### Computed surface energy and mean nearest-neighbour distance of films with (100) faces

Calculated here with PET-OMat-S in UPET 0.3.1: surface energy and mean nearest-neighbour distance of 11 films with (100) faces, one row per crystal.

| crystal | crystal structure | film | surface energy (J/m²) | mean nearest-neighbour distance (Å) |
|---|---|---|---|---|
| GaSn(100) | I-4m2 | 16.6 Å | 0.304 | 2.9419 |
| Cu3SbTe4(100) | I-42m | 6.0 Å | 0.402 | 2.6211 |
| LiFeAs(100) | P4/nmm | 5.7 Å | 1.036 | 2.4374 |
| AgPd3(100) | I4/mmm | 7.8 Å | 1.354 | 2.7700 |
| Si5Ge2C(100) | I-4 | 13.2 Å | 1.375 | 2.1283 |
| TiNb2Al9(100) | C2/m | 13.6 Å | 1.567 | 2.6930 |
| NiSi(100) | Pmmn | 10.4 Å | 1.604 | 2.3217 |
| Hf2AlNi2(100) | P4/mbm | 7.0 Å | 2.032 | 2.5686 |
| Ti3Cr2N5(100) | C2/m | 17.0 Å | 2.247 | 1.9987 |
| Ni2B(100) | I4/mcm | 4.9 Å | 2.588 | 1.9702 |
| TaNbN2(100) | Amm2 | 10.3 Å | 2.666 | 2.1649 |

Range of mean nearest-neighbour distance: from 1.9702 Å for Ni2B(100) up to 2.9419 Å for GaSn(100). Sorting by surface energy roughly reverses the order by mean nearest-neighbour distance, with a higher surface energy usually meaning a smaller mean nearest-neighbour distance. Compared with LiFeAs(100), TiNb2Al9(100) has a higher surface energy, 1.567 J/m² against 1.036 J/m², and nevertheless a larger mean nearest-neighbour distance, 2.6930 Å against 2.4374 Å.